Below are gap between filled and empty levels and maximum atomic spin moment of 13 point defects in crystals that contain oxygen, calculated with r2SCAN using the unnamed plane-wave code.

```
crystal    crystal structure                                      defect  gap between filled and empty levels (eV)  max. spin moment of an atom (μB)
Ta2O5                   Pmmn                                      25% Mn                                     0.339                             1.758
ZrO2                P4_2/nmc                  Ru-doped, cell of 48 atoms                                     0.805                             1.259
LuScTa2O8                 C2  Ta vacancy (site 1 of 2), cell of 23 atoms                                     0.109                             1.111
Y2O3                    C2/m                  Nb-doped, cell of 30 atoms                                     1.104                             1.095
HfSn3O8                 C222  Sn vacancy (site 1 of 2), cell of 35 atoms                                     0.260                             0.758
ZnMoO4                  P2/c                  Cu-doped, cell of 24 atoms                                     0.586                             0.702
YAlO3                    R32                                     16.7% N                                     1.086                             0.594
ZnSiO3                  Imm2                                     8.33% N                                     1.129                             0.536
YInO3                    R32                   P-doped, cell of 30 atoms                                     0.716                             0.479
SrTiO3                I4/mcm                  As-doped, cell of 40 atoms                                     0.000                             0.392
KClO3                 P2_1/m                  Te-doped, cell of 40 atoms                                     1.032                             0.232
SiO2                   I-42d                                    12.5% Bi                                     0.746                             0.167
Li2O            antifluorite                                    6.25% Cd                                     0.000                             0.099
```

The largest maximum atomic spin moment belongs to Ta2O5 with 25% Mn (1.758 μB) and the smallest to Li2O with 6.25% Cd (0.099 μB). Here the gap between filled and empty levels and the maximum atomic spin moment look unrelated.